**Density of states near the Fermi level, bulk modulus, shear modulus and elastic constant C44 of crystals of space group P3m1 from calculation**

Using VASP with PBE+D3(BJ), the density of states near the Fermi level, bulk modulus, shear modulus and elastic constant C44 were calculated for 9 crystals of space group P3m1, and the table below presents them side by side.

```
crystal   DOS within 0.2 eV of the Fermi level (states/eV per atom)  bulk modulus (GPa)  shear modulus (GPa)  C44 (GPa)
NaInI4                                                          0.6                  22                 2.80        6.2
RhAsI                                                           0.5                  59                21.71       14.2
HfTeSe                                                          0.2                  32                24.04       16.3
NbWTeSe3                                                        0.7                  49                26.50       16.8
ZrTeSe                                                          0.3                  33                23.92       18.1
HfTaSe3S                                                        0.4                  41                30.39       18.2
TiSeS                                                           0.3                  42                31.02       20.3
IrAsI                                                           0.4                  64                28.88       21.0
TiTeSe                                                          0.4                  39                26.87       22.1
```

The table suggests that the shear modulus follows the elastic constant C44 in the same direction, so that a higher elastic constant C44 generally goes along with a higher shear modulus. TiTeSe and HfTaSe3S run against this tendency. TiTeSe has the higher elastic constant C44 (22.1 GPa against 18.2 GPa), while its shear modulus of 26.87 GPa is lower than the 30.39 GPa of HfTaSe3S. Of all the crystals in the table, TiSeS has the highest shear modulus, at 31.02 GPa, whereas NaInI4 has the lowest shear modulus, at 2.80 GPa. Among the crystals in the table, 6 contain selenium. Their mean shear modulus is 27.12 GPa, whereas the mean for the others is 17.80 GPa. Along TiTeSe 26.87 GPa, ZrTeSe 23.92 GPa, HfTeSe 24.04 GPa, where only one element changes down its group, the shear modulus changes direction along the way rather than moving steadily.